# Calculated band gap and transverse speed of sound of crystals of three elements

This table contains 6 crystals of three elements. Their band gap and transverse speed of sound were computed in VASP with HSE06.

| crystal | structure | band gap (eV) | transverse speed of sound (km/s) |
|---|---|---|---|
| LiMgAs | half-Heusler | 1.960 | 3.64 |
| Mg2TeS | Cm | 2.805 | 2.25 |
| NaTaO3 | cubic perovskite | 3.691 | 4.27 |
| CaSiO3 | cubic perovskite | 5.830 | 6.33 |
| BaZrO3 | cubic perovskite | 4.733 | 4.05 |
| NbCoGe | half-Heusler | 1.670 | 3.72 |

The smallest band gap was calculated for NbCoGe and the largest for CaSiO3, with values of 1.670 eV and 5.830 eV respectively. A tendency is seen for the band gap to rise with the transverse speed of sound: a higher transverse speed of sound mostly goes with a larger band gap. Against the trend, a higher transverse speed of sound is found for NbCoGe than for Mg2TeS (3.72 km/s and 2.25 km/s), whereas the band gap of NbCoGe is smaller: 1.670 eV, compared with 2.805 eV. A mean band gap of 4.751 eV is found for the 3 crystals that contain oxygen, compared with 2.145 eV for the rest.